We ran PBEsol calculations in GPAW for 10 crystals that contain chromium and report their mean nearest-neighbour distance, density and net spin moment per atom in the following table.

```
crystal           structure  mean nearest-neighbour distance (Å)  density (g/cm³)  net moment per atom (μB)
Li2CrSe2              P-4m2                                 2.53            3.603                       0.8
NaCrS2                 R-3m                                 2.51            3.324                       0.8
LuCrGe2                Cmcm                                 2.47            8.406                       0.4
Cr2HgS4              spinel                                 2.40            5.455                       0.9
TaCrN2               P4/mmm                                 2.11           11.190                       0.6
LaCrO3     cubic perovskite                                 2.09            6.946                       0.6
LaCrTeO6              P-31c                                 2.00            5.784                       0.3
Mg2CrB6              P6/mmm                                 1.95            3.477                       0.1
CaMgCrO4               I4mm                                 1.93            3.932                       0.0
NbCrS2O10                P4                                 1.58            3.876                       0.2
```

In most cases, the crystal with the larger net spin moment per atom also has the larger mean nearest-neighbour distance. Against the tendency, the mean nearest-neighbour distance of Cr2HgS4 is smaller than that of Li2CrSe2 (2.40 Å against 2.53 Å), even though Cr2HgS4 has the larger net spin moment per atom (0.9 μB against 0.8 μB). Of all entries, Cr2HgS4 has the largest net spin moment per atom (0.9 μB), while CaMgCrO4 has the smallest (0.0 μB).